### Crystals that contain tellurium and their minimum direct gaps

We consider here 11 crystals that contain tellurium, whose minimum direct gaps were computed with r2SCAN+rVV10 in VASP and are listed in the table that follows. Before these calculations, the structures were relaxed using r2SCAN. Unlike the other columns, the mean atomic mass is fixed by the formula alone and was not calculated.

| crystal | mean atomic mass (u) | minimum direct gap (eV) |
|---|---|---|
| MgTe (wurtzite) | 76 | 3.1 |
| ZnBeTe2 (Pmc2_1) | 82 | 2.3 |
| Mg2Zn2CdTe5 (I-4m2) | 93 | 1.8 |
| ZnTe (P6_3mc) | 96 | 1.8 |
| Mg2PbTe2Se (Cm) | 98 | 1.8 |
| CdPbTeSe (R3m) | 132 | 1.2 |
| Sc2GeTe3Se (Imm2) | 89 | 0.6 |
| GeSnTeSe (R3m) | 99 | 0.5 |
| ScGe4Bi3Te10 (Pm) | 124 | 0.5 |
| RuTe2 (Pa-3) | 119 | 0.5 |
| Nb2Pd3Te8 (Pbam) | 117 | 0.4 |

Taken as a whole, the table shows the minimum direct gap decreasing as the mean atomic mass increases, albeit not in every case. Compare Mg2PbTe2Se with Sc2GeTe3Se: the mean atomic mass is higher for Mg2PbTe2Se (98 u, against 89 u), whereas the minimum direct gap is larger (1.8 eV, against 0.6 eV). Averaged over the 3 crystals that contain magnesium, the minimum direct gap is 2.2 eV, compared with 1.0 eV for the others.